Listed below are 11 point defects in crystals that contain oxygen together with their maximum atomic spin moment and maximum gap near the Fermi level. Each value is the result of a PBE calculation performed in GPAW. All calculations were performed on structures that had been relaxed beforehand with r2SCAN.

| crystal | crystal structure | defect | max. spin moment of an atom (μB) | max. gap near the Fermi level (eV) |
|---|---|---|---|---|
| BAsO4 | I-4 | As vacancy, cell of 29 atoms | 0.1 | 2.68 |
| ZrO2 | Pca2_1 | 12.5% N | 0.3 | 2.12 |
| Na2MgC2O6 | R-3 | Pb-doped, cell of 44 atoms | 0.1 | 2.58 |
| SiO2 | C2 | 12.5% N | 0.3 | 4.29 |
| GeSn3O8 | R-3 | Sn vacancy, cell of 23 atoms | 0.4 | 0.85 |
| Zr3HfO8 | Amm2 | Nb-doped, cell of 24 atoms | 0.7 | 3.24 |
| Y2TaNbO8 | C2 | Hf-doped, cell of 24 atoms | 0.6 | 3.13 |
| ZrHfGe2O8 | I-4 | Sb-doped, cell of 24 atoms | 0.2 | 2.19 |
| ZrHf3O8 | I-42m | Cu-doped, cell of 24 atoms | 0.4 | 3.55 |
| Rb3TaO8 | I-42m | Rb vacancy (8-fold site), cell of 23 atoms | 0.1 | 3.34 |
| Na3SbO4 | P-43n | Sn-doped, cell of 32 atoms | 0.1 | 2.34 |

No clear relation between the maximum atomic spin moment and the maximum gap near the Fermi level can be seen in this table.